### Crystals of space group C2/m that contain nitrogen and their formation energies

We have now calculated the formation energies for 14 crystals of space group C2/m that contain nitrogen, using PBEsol in SIESTA, and the results are collected in the table. Unlike the other columns, the mean atomic mass comes straight from the formula rather than from the calculations.

| crystal | mean atomic mass (u) | formation energy (eV/atom) |
|---|---|---|
| ZrTiN2 | 41.8 | -2.12 |
| ScAl5N6 | 22.0 | -1.67 |
| Zr6CN5 | 52.4 | -2.03 |
| Zr2Ti2NbN5 | 44.1 | -2.00 |
| Ti7NbN8 | 33.8 | -2.09 |
| HfTi2CN2 | 52.4 | -1.79 |
| Zr4W3N7 | 72.5 | -1.35 |
| Zr4Hf3N7 | 71.3 | -2.17 |
| LiN3 | 12.2 | -0.31 |
| HfNb2CN2 | 67.4 | -1.42 |
| Zr4Nb3N7 | 53.0 | -1.84 |
| Sc4AlN5 | 27.7 | -2.13 |
| La4B2N5 | 58.8 | -1.62 |
| B2SbN3 | 30.9 | -0.53 |

Knowing the formation energy of a crystal in this table tells us little about its mean atomic mass. None of the other crystals reaches the formation energy of LiN3, which is -0.31 eV/atom, and none goes below that of Zr4Hf3N7, which is -2.17 eV/atom. Zr4Hf3N7 and Sc4AlN5 have almost the same formation energy (-2.17 eV/atom and -2.13 eV/atom), but their mean atomic mass differs clearly, 71.3 u against 27.7 u.